**Calculated band gap and mean nearest-neighbour distance of films that contain tellurium**

For this exercise we took 19 films that contain tellurium and calculated their band gap and mean nearest-neighbour distance with PBEsol, using VASP. The results are in the table.

```
crystal          crystal structure                     film  band gap (eV)  mean nearest-neighbour distance (Å)
Mg2Zn2Te3S(010)                 Cm                    4.3 Å          2.744                                 2.44
Zn2TeS(11-20)                  R3m                    4.0 Å          2.649                                 2.33
Mg4TeS3(11-20)                P3m1                    4.2 Å          2.585                                 2.44
MgZn2Te3(11-20)               P3m1                    6.5 Å          1.685                                 2.62
In2TeC(11-20)                  R3m                    3.9 Å          1.109                                 2.29
LaCuTeO(100)                P4/nmm                    6.2 Å          0.835                                 2.40
Te8S(100)                       C2                   14.7 Å          0.501                                 2.73
PdTe2(10-10)             CdI2 type                   14.0 Å          0.000                                 2.65
NbTe4(110)                  P4/mcc                   13.8 Å          0.000                                 2.83
Te2S(0001)                       –   12 Å, S at the surface          0.000                                 2.87
Sb2Te3(010)                   Immm                   12.5 Å          0.000                                 2.95
Rh3Te2(100)                   Cmcm                    3.7 Å          0.000                                 2.51
RuSbTe(001)                 P2_1/c                    9.1 Å          0.000                                 2.53
TaTe4(110)                  P4/mcc                   13.8 Å          0.000                                 2.83
CdSnTe2(001)                     –  13 Å, Cd at the surface          0.000                                 2.94
PbTe(110)                rock salt                    6.8 Å          0.000                                 3.14
PdPtTe2(010)                P2_1/m                    4.0 Å          0.000                                 2.50
InTe(001)                rock salt                   18.5 Å          0.000                                 3.05
PtTeSe(11-20)                 P3m1                    7.9 Å          0.000                                 2.51
```

Of all the crystals, PbTe(110) had the largest mean nearest-neighbour distance (3.14 Å), while In2TeC(11-20) had the smallest (2.29 Å). When we sorted the crystals by mean nearest-neighbour distance, the band gap mostly went the other way: where the mean nearest-neighbour distance was larger, the band gap was usually smaller.

The trend breaks for Te8S(100) and PdPtTe2(010). Although the mean nearest-neighbour distance of Te8S(100) is larger (2.73 Å, compared with 2.50 Å for PdPtTe2(010)), the band gap of Te8S(100) is larger (0.501 eV, compared with 0.000 eV). With a mean nearest-neighbour distance of 2.62 Å, MgZn2Te3(11-20) was almost level with PdTe2(10-10) at 2.65 Å. The band gap, however, was 1.685 eV for MgZn2Te3(11-20) and 0.000 eV for PdTe2(10-10).